## Films with (111) faces: mean nearest-neighbour distance, band gap and ionisation energy

The table contains 6 films with (111) faces together with their mean nearest-neighbour distance, band gap and ionisation energy, which were calculated with PBE+D3(BJ) in CP2K 2026.2.

| crystal | crystal structure | film | mean nearest-neighbour distance (Å) | band gap (eV) | ionisation energy (eV) |
|---|---|---|---|---|---|
| Ge3F(111) | – | 10 Å, H-capped, F at the surface | 2.11 | 0.261 | 7.25 |
| CeO2(111) | fluorite | 9.5 Å | 2.35 | 1.837 | 6.31 |
| Ge3Cl(111) | – | 10 Å, H-capped, Cl at the surface | 2.32 | 0.326 | 5.95 |
| Ge3Br(111) | – | 10 Å, H-capped, Br at the surface | 2.40 | 0.199 | 5.46 |
| Mg2Sn(111) | antifluorite | 3.9 Å | 2.86 | 0.325 | 3.76 |
| Rb2Se(111) | antifluorite | 9.2 Å | 3.49 | 1.706 | 2.95 |

The largest band gap in the table was found for CeO2(111), at 1.837 eV, while the smallest band gap was that of Ge3Br(111), at 0.199 eV. No clear relation between mean nearest-neighbour distance and band gap could be seen in this table. The mean band gap was 0.262 eV for the 3 crystals that contain germanium and 1.289 eV for the remaining ones. CeO2(111) and Ge3Cl(111) had almost the same mean nearest-neighbour distance (2.35 Å and 2.32 Å), but their band gap differed clearly, at 1.837 eV and 0.326 eV.